A computational survey of maximum shift of a host atom, outward shift of the neighbours and defect formation energy in point defects in crystals that contain oxygen

Using PET-MAD-S 1.6 within UPET 0.3.1, we calculated the maximum shift of a host atom, outward shift of the neighbours and defect formation energy of 17 point defects in crystals that contain oxygen. The results are collected in the table.

\begin{tabular}{lrrrrr}
\hline
crystal & crystal structure & defect & max. shift of a host atom (Å) & mean outward shift of neighbours (Å) & defect formation energy (eV) \\
\hline
BaTi2PbO6 & P4mm & Ti vacancy, cell of 29 atoms & 1.443 & 0.3 & 13.38 \\
MgCuO2 & I4\_1/amd & Mg vacancy, cell of 31 atoms & 0.388 & 0.2 & 6.98 \\
AlAgSb4O12 & P2/m & Sb vacancy (site 2 of 2), cell of 35 atoms & 0.386 & 0.1 & 8.50 \\
AlGaIn2O6 & Cm & Al-on-In antisite (4-fold site), cell of 30 atoms & 0.364 & -0.2 & -4.50 \\
Si3SnO8 & C2 & Sn-on-Si antisite (site 1 of 2), cell of 24 atoms & 0.343 & 0.3 & 5.00 \\
Ag3O4 & P2\_1/c & Ag vacancy (site 2 of 2), cell of 27 atoms & 0.328 & 0.2 & 2.99 \\
ThAgPO & P4/nmm & Th vacancy, cell of 31 atoms & 0.239 & 0.2 & 7.46 \\
AlGa2InO6 & R3 & Al-on-In antisite, cell of 40 atoms & 0.236 & -0.2 & -3.38 \\
Ba2TiNbO6 & P4/mmm & Ba vacancy, cell of 29 atoms & 0.224 & 0.0 & 3.77 \\
RbW2O6 & Fm-3m & W vacancy, cell of 35 atoms & 0.176 & 0.1 & 12.88 \\
LaY2ScO6 & R3 & Y-on-La antisite, cell of 40 atoms & 0.159 & -0.1 & -0.22 \\
LiNbSO & Pmm2 & Li vacancy, cell of 31 atoms & 0.144 & 0.1 & 1.48 \\
InCu7O4 & C2/m & Cu vacancy (site 3 of 4), cell of 23 atoms & 0.083 & 0.0 & 0.35 \\
HfO2 & P2\_1/c & O vacancy (4-fold site), cell of 23 atoms & 0.082 & 0.0 & 1.58 \\
BaSrGe2O6 & P4/mmm & Sr-on-Ba antisite, cell of 40 atoms & 0.053 & 0.0 & -0.55 \\
GaCuO2 & P6\_3/mmc & Cu vacancy, cell of 31 atoms & 0.046 & 0.0 & 1.02 \\
MgZnO2 & P3m1 & Mg-on-Zn antisite (site 1 of 2), cell of 32 atoms & 0.037 & 0.0 & -2.42 \\
\hline
\end{tabular}

The defect formation energy ranges from -4.50 eV for the Al-on-In antisite in AlGaIn2O6 to 13.38 eV for the Ti vacancy in BaTi2PbO6. Crystals with a higher defect formation energy tend to have a larger outward shift of the neighbours. This tendency is not without exceptions. Although the W vacancy in RbW2O6 has the higher defect formation energy (12.88 eV against 5.00 eV for the Sn-on-Si antisite in Si3SnO8), its outward shift of the neighbours of 0.1 Å is smaller than that of the Sn-on-Si antisite in Si3SnO8, 0.3 Å. The defects considered are neutral. Their energies are given for atoms exchanged with the pure elements.